Here we give the density and volume per atom for 12 crystals of the CsCl type that contain osmium. These are calculated values, obtained with PBE in the unnamed plane-wave code. Mean atomic masses were not computed in this study but derived from the formulas.

<table>
<tr><th>crystal</th><th>density (g/cm³)</th><th>mean atomic mass (u)</th><th>volume per atom (Å³)</th></tr>
<tr><td>OsO</td><td>15.75</td><td>103</td><td>10.9</td></tr>
<tr><td>OsSi</td><td>13.96</td><td>109</td><td>13.0</td></tr>
<tr><td>RhOs</td><td>16.73</td><td>147</td><td>14.6</td></tr>
<tr><td>OsCl</td><td>12.81</td><td>113</td><td>14.6</td></tr>
<tr><td>PdOs</td><td>16.57</td><td>148</td><td>14.9</td></tr>
<tr><td>CdOs</td><td>14.98</td><td>151</td><td>16.8</td></tr>
<tr><td>HgOs</td><td>18.95</td><td>195</td><td>17.1</td></tr>
<tr><td>YbOs</td><td>15.98</td><td>182</td><td>18.9</td></tr>
<tr><td>EuOs</td><td>13.76</td><td>171</td><td>20.6</td></tr>
<tr><td>SrOs</td><td>9.89</td><td>139</td><td>23.3</td></tr>
<tr><td>CsOs</td><td>10.43</td><td>162</td><td>25.7</td></tr>
<tr><td>BaOs</td><td>10.50</td><td>164</td><td>25.9</td></tr>
</table>

On the whole, the larger the volume per atom, the higher the mean atomic mass. Compare CsOs and HgOs. The volume per atom of CsOs (25.7 Å³) is larger than that of HgOs (17.1 Å³), but the mean atomic mass of CsOs (162 u) is lower than that of HgOs (195 u). The tendency fails for SrOs and CdOs as well. Although SrOs is the one with the larger volume per atom, at 23.3 Å³ versus 16.8 Å³, its mean atomic mass of 139 u is lower than the 151 u of CdOs. BaOs has the largest volume per atom in the set, at 25.9 Å³, while the smallest volume per atom belongs to OsO, at 10.9 Å³. With almost equal volume per atom, 16.8 Å³ for CdOs and 17.1 Å³ for HgOs, the two crystals still differ clearly in mean atomic mass: 151 u and 195 u.